Density and mean nearest-neighbour distance, calculated for crystals of space group I4/mcm

Listed below are density and mean nearest-neighbour distance of 13 crystals of space group I4/mcm. All values were calculated with PET-OMAD-S using UPET.

\begin{tabular}{lrr}
\hline
crystal & density (g/cm³) & mean nearest-neighbour distance (Å) \\
\hline
CaBe2N2 & 2.78 & 1.81 \\
SrSnO3 & 6.40 & 2.16 \\
BaZrO3 & 6.28 & 2.25 \\
Mg5Ge3H & 3.62 & 2.33 \\
W5Si3 & 14.66 & 2.51 \\
Ca5Ge3H & 3.33 & 2.54 \\
AlTlSe2 & 6.39 & 2.61 \\
Sr5Ge3H & 4.36 & 2.68 \\
Hf2Ir & 15.76 & 2.76 \\
Ba5Ge3H & 5.21 & 2.81 \\
KAlTe2 & 4.29 & 2.85 \\
ZnCdTe2 & 7.27 & 2.93 \\
RbInTe2 & 5.37 & 3.04 \\
\hline
\end{tabular}

Across these crystals, mean nearest-neighbour distance and density appear unrelated.